**Calculated electron affinity, mean nearest-neighbour distance and minimum direct gap for films that contain niobium**

This table records the electron affinity, mean nearest-neighbour distance and minimum direct gap obtained for 10 films that contain niobium. All values were calculated with PBEsol in VASP.

```json
[
  {"crystal": "NaNbO3(10-11)", "crystal structure": "R-3", "film": "8.9 Å", "electron affinity (eV)": 2.6, "mean nearest-neighbour distance (Å)": 1.9552, "minimum direct gap (eV)": 4.0},
  {"crystal": "LiNbO3(0001)", "crystal structure": "R-3", "film": "14.2 Å", "electron affinity (eV)": 2.8, "mean nearest-neighbour distance (Å)": 1.9224, "minimum direct gap (eV)": 4.0},
  {"crystal": "LaNbO4(001)", "crystal structure": "I4_1/a", "film": "8.6 Å", "electron affinity (eV)": 3.0, "mean nearest-neighbour distance (Å)": 1.9502, "minimum direct gap (eV)": 3.9},
  {"crystal": "MgTaNbO6(100)", "crystal structure": "P-42_1m", "film": "4.7 Å", "electron affinity (eV)": 4.9, "mean nearest-neighbour distance (Å)": 1.8752, "minimum direct gap (eV)": 3.1},
  {"crystal": "TaNbO5(010)", "crystal structure": "P2_1/m", "film": "3.8 Å", "electron affinity (eV)": 4.0, "mean nearest-neighbour distance (Å)": 1.8557, "minimum direct gap (eV)": 2.8},
  {"crystal": "TaNbAg2O6(11-20)", "crystal structure": "R-3", "film": "5.5 Å", "electron affinity (eV)": 3.4, "mean nearest-neighbour distance (Å)": 1.9253, "minimum direct gap (eV)": 2.5},
  {"crystal": "Li2NbSbO6(010)", "crystal structure": "Amm2", "film": "6.6 Å", "electron affinity (eV)": 5.6, "mean nearest-neighbour distance (Å)": 1.8783, "minimum direct gap (eV)": 2.3},
  {"crystal": "LaNbSi2O8(100)", "crystal structure": "I-4m2", "film": "3.4 Å", "electron affinity (eV)": 5.4, "mean nearest-neighbour distance (Å)": 1.7268, "minimum direct gap (eV)": 1.4},
  {"crystal": "NbNO(010)", "crystal structure": "P2_1/c", "film": "5.0 Å", "electron affinity (eV)": 2.3, "mean nearest-neighbour distance (Å)": 1.9044, "minimum direct gap (eV)": 0.9},
  {"crystal": "NbSiC2(11-20)", "crystal structure": "P6_3mc", "film": "6.4 Å", "electron affinity (eV)": 3.7, "mean nearest-neighbour distance (Å)": 1.8776, "minimum direct gap (eV)": 0.6}
]
```

The largest electron affinity was found for Li2NbSbO6(010), at 5.6 eV. The smallest electron affinity belonged to NbNO(010), at 2.3 eV. Mean nearest-neighbour distance and electron affinity tended to move in opposite directions: where the mean nearest-neighbour distance was larger, the electron affinity was mostly smaller. LaNbO4(001) was an exception when compared with NbNO(010). Its mean nearest-neighbour distance was larger, 1.9502 Å against 1.9044 Å, and yet its electron affinity was larger, 3.0 eV against 2.3 eV. The mean nearest-neighbour distance of Li2NbSbO6(010) (1.8783 Å) was close to that of NbSiC2(11-20) (1.8776 Å). Their electron affinity, however, was clearly different, at 5.6 eV and 3.7 eV.